The table below lists the Drude plasma energy, density and volume per atom of 8 crystals of two elements. I calculated all values with PBE in VASP 6.6.1.

\begin{tabular}{lrrr}
\hline
crystal & Drude plasma energy (eV) & density (g/cm³) & volume per atom (Å³) \\
\hline
TiBe (Imma) & 3.79 & 3.72 & 12.7 \\
RhIr3 (Cu3Au type) & 9.57 & 19.62 & 14.4 \\
VW (CsCl type) & 7.62 & 13.31 & 14.6 \\
VPd3 (I4/mmm) & 4.06 & 10.44 & 14.7 \\
TiCu (P3m1) & 3.26 & 6.28 & 14.7 \\
Ti5Co (R-3m) & 3.21 & 5.15 & 16.0 \\
Zr2Zn (I4/mmm) & 4.20 & 6.68 & 20.5 \\
CaLa3 (Cu3Au type) & 4.13 & 5.00 & 37.9 \\
\hline
\end{tabular}

Of all entries, RhIr3 has the highest Drude plasma energy, at 9.57 eV, and Ti5Co the lowest, at 3.21 eV. As a rule, where the density is higher, the Drude plasma energy is higher too. Compare TiCu with CaLa3: with density values of 6.28 g/cm³ and 5.00 g/cm³, the density of TiCu is higher. Its Drude plasma energy, however, is lower, at 3.26 eV against 4.13 eV. A mean Drude plasma energy of 3.42 eV holds for the 3 crystals that contain titanium, and one of 5.92 eV for all others.